Surface energy and mean nearest-neighbour distance of films with (010) faces

Below you will find 8 films with (010) faces with their surface energy and mean nearest-neighbour distance, all of them computed with PET-OMat-S+D3(BJ) in UPET 0.3.1.

```
crystal         crystal structure    film  surface energy (J/m²)  mean nearest-neighbour distance (Å)
ZnGeN2(010)                Pna2_1   9.7 Å                   2.00                                 1.87
SrSiN2(010)                P2_1/c   7.3 Å                   1.83                                 1.90
Zn2SO(010)                     Cm   5.2 Å                   0.80                                 2.01
Sc3Al2N5(010)                Immm   8.9 Å                   1.56                                 2.10
Li2ScBiS4(010)               C2/m   5.7 Å                   1.08                                 2.48
ZnSb(010)                    Pbca  11.7 Å                   0.60                                 2.62
Ba3Zn2As4(010)               C2/m   4.5 Å                   0.72                                 2.69
AlGaInSb3(010)               Imm2   6.7 Å                   0.65                                 2.71
```

ZnGeN2(010) has the highest surface energy in the table, 2.00 J/m², and ZnSb(010) the lowest, 0.60 J/m². Crystals with a higher surface energy mostly have a smaller mean nearest-neighbour distance. This does not hold for Sc3Al2N5(010) and Zn2SO(010). Although Sc3Al2N5(010) has a higher surface energy, 1.56 J/m² against 0.80 J/m², its mean nearest-neighbour distance of 2.10 Å is larger than the 2.01 Å of Zn2SO(010).